Maximum atomic spin moment and maximum gap near the Fermi level for a set of antimony-doped crystals

The table lists 8 antimony-doped crystals with their maximum atomic spin moment and maximum gap near the Fermi level. All values were calculated with LDA in CP2K. Before these calculations, all structures had been relaxed with r2SCAN.

| crystal | crystal structure | defect | max. spin moment of an atom (μB) | max. gap near the Fermi level (eV) |
|---|---|---|---|---|
| Al2CuAsSe2 | I-4m2 | Sb-doped, cell of 30 atoms | 0.3 | 0.4 |
| ZnSiN2 | Pna2_1 | Sb-doped, cell of 32 atoms | 0.4 | 2.1 |
| Si2SnN4 | Pm | Sb-doped, cell of 28 atoms | 0.4 | 0.8 |
| Al4SeC2S | I-4 | Sb-doped, cell of 64 atoms | 0.5 | 0.8 |
| Zn4CdTe4Se | Imm2 | Sb-doped, cell of 50 atoms | 0.6 | 0.9 |
| MgSiN2 | Pna2_1 | Sb-doped, cell of 32 atoms | 0.7 | 0.9 |
| MnSiN2 | Pna2_1 | Sb-doped, cell of 32 atoms | 4.4 | 0.6 |
| MnCd3Te4 | Pmm2 | Sb-doped, cell of 32 atoms | 4.6 | 0.5 |

Sb-doped ZnSiN2 has the largest maximum gap near the Fermi level in the table, 2.1 eV. Sb-doped Al2CuAsSe2 has the smallest, 0.4 eV. Knowing the maximum atomic spin moment of a crystal here does not tell us much about its maximum gap near the Fermi level. Of the crystals here, 4 contain silicon. For them the mean maximum gap near the Fermi level is 1.1 eV, against 0.7 eV for the others.